# Results for crystals that contain cobalt: density and volume per atom

Calculations with HSE06 in the unnamed code were carried out for 14 crystals that contain cobalt, and the resulting density and volume per atom are collected below.

```
crystal      structure  density (g/cm³)  volume per atom (Å³)
CoPtH6             R-3            7.463                   7.2
CoNiO2            R-3m            6.584                   9.4
LiCo2Si        Heusler            6.514                   9.7
CoPdO2            R-3m            8.070                  10.2
AlFeCo2        Heusler            7.256                  11.5
FeCo2Ge        Heusler            8.749                  11.7
Ta2Co4Si3Ge       Amm2            9.952                  12.6
SrCoGe2O6         C2/c            5.087                  12.7
MnCo5Pt2        I4/mmm           11.547                  13.3
CoGe2           I4/mmm            8.254                  13.7
Nb3Co2Cu        P4/mmm            9.043                  14.1
Al2CoPd6            Cm            9.569                  14.5
CoSn         NiAs type            8.988                  16.4
HfCo         CsCl type           11.944                  16.5
```

The largest volume per atom in the table is found for HfCo (16.5 Å³), the smallest for CoPtH6 (7.2 Å³). On the whole, the density is higher where the volume per atom is larger, although the tendency is not strict. One departure from this is found for SrCoGe2O6 compared with CoPtH6. The volume per atom is larger for SrCoGe2O6 (12.7 Å³ against 7.2 Å³), but the density is lower (5.087 g/cm³ against 7.463 g/cm³). For reference, density equals mean atomic mass divided by volume per atom, and with u and Å³ as units it is converted to g/cm³ by multiplying by 1.6605. A similar volume per atom does not imply a similar density: CoSn and HfCo, with 16.4 Å³ and 16.5 Å³, have a density of 8.988 g/cm³ and 11.944 g/cm³, respectively.